**On the mean nearest-neighbour distance, formation energy and density of crystals that contain niobium**

In this section we turn to 13 crystals that contain niobium, whose mean nearest-neighbour distance, formation energy and density were calculated with r2SCAN using VASP and are set out in the table below.

| crystal | structure | mean nearest-neighbour distance (Å) | formation energy (eV/atom) | density (g/cm³) |
|---|---|---|---|---|
| TaNb2W3 | P1 | 2.7522 | −0.072 | 15.1 |
| Nb2Ni5Pd5 | Pmmm | 2.6235 | −0.204 | 10.4 |
| Nb6GaPb | Pm-3 | 2.6300 | −0.082 | 9.5 |
| TaNb5N6 | Amm2 | 2.2245 | −1.378 | 9.3 |
| TaNb2Ge6 | C222 | 2.6631 | −0.289 | 9.2 |
| Nb6B3C | Amm2 | 2.1974 | −0.624 | 8.0 |
| Nb2GeC | P6_3/mmc | 2.3373 | −0.633 | 7.8 |
| Hf2NbVO8 | Cmm2 | 2.0071 | −3.353 | 7.4 |
| Nb3AsP2 | C2 | 2.5434 | −0.995 | 7.0 |
| Ti2NbN3 | Pmmn | 2.1225 | −1.710 | 6.4 |
| NbAs2 | Pa-3 | 2.5695 | 0.075 | 6.3 |
| K3Nb3B2O12 | P-62m | 1.8427 | −2.792 | 3.8 |
| NbSiO4 | P2 | 1.6877 | −2.677 | 3.0 |

Comparing the formation energy with the mean nearest-neighbour distance, one finds that the two mostly rise together, a higher formation energy going with a larger mean nearest-neighbour distance in most of the table. The tendency does not hold everywhere. Compared with TaNb2Ge6, NbAs2 has the higher formation energy (0.075 eV/atom against −0.289 eV/atom) but a mean nearest-neighbour distance that is smaller, 2.5695 Å against 2.6631 Å. The 3 crystals that contain oxygen have a mean formation energy of −2.941 eV/atom, whereas the others average −0.591 eV/atom.